**Volume per atom and density of states near the Fermi level of crystals of two elements**

Here we give the volume per atom and density of states near the Fermi level of 12 crystals of two elements. The values come from PBE calculations in VASP.

| crystal | structure | volume per atom (Å³) | DOS within 0.2 eV of the Fermi level (states/eV per atom) |
|---|---|---|---|
| Nb3Al | Pm-3n | 17.5 | 1.59 |
| V4C | Pm-3m | 12.5 | 1.27 |
| PdSb | zinc blende | 27.1 | 0.76 |
| AgSb3 | Cu3Au type | 25.6 | 0.62 |
| VAs | Pnma | 15.3 | 0.60 |
| HfPt5 | F-43m | 16.9 | 0.56 |
| SnPb | R-3m | 30.1 | 0.54 |
| W6Mo | R-3 | 16.1 | 0.46 |
| MoAs2 | C2/m | 17.2 | 0.38 |
| ZnHg | R-3m | 21.0 | 0.34 |
| ZrSi2 | Fddd | 16.7 | 0.33 |
| Zn3Au | Fm-3m | 15.6 | 0.23 |

Nb3Al has the highest density of states near the Fermi level in the table, 1.59 states/eV per atom. Zn3Au has the lowest, 0.23 states/eV per atom. The volume per atom does not follow the density of states near the Fermi level in any clear way here.

Measured volumes are usually slightly smaller than those from PBE. As a result, the calculated densities are slightly too low.